The table lists electronic permittivity, elastic constant C13 and bulk modulus for 7 crystals of space group P3m1. We compute all values with PBEsol in the unnamed plane-wave code.

| crystal | electronic relative permittivity | C13 (GPa) | bulk modulus (GPa) |
|---|---|---|---|
| Si5SnC6 | 7.62 | 62 | 201.9 |
| GaAlN2 | 5.18 | 99 | 195.3 |
| ScGa5N6 | 6.17 | 100 | 177.3 |
| SiSnC2 | 8.34 | 62 | 170.0 |
| Al5GaAs3P3 | 9.35 | 41 | 78.6 |
| Zn8Se3S5 | 6.55 | 43 | 73.0 |
| Mg3Zn3Se2S4 | 5.39 | 42 | 62.5 |

The elastic constant C13 and the bulk modulus tend to rise together here: a higher elastic constant C13 usually comes with a higher bulk modulus. Not every pair follows the pattern. For ScGa5N6 and Si5SnC6, the elastic constants C13 are 100 GPa and 62 GPa, so ScGa5N6 has the higher elastic constant C13, yet the bulk moduli are 177.3 GPa and 201.9 GPa, and the bulk modulus of ScGa5N6 is the lower one.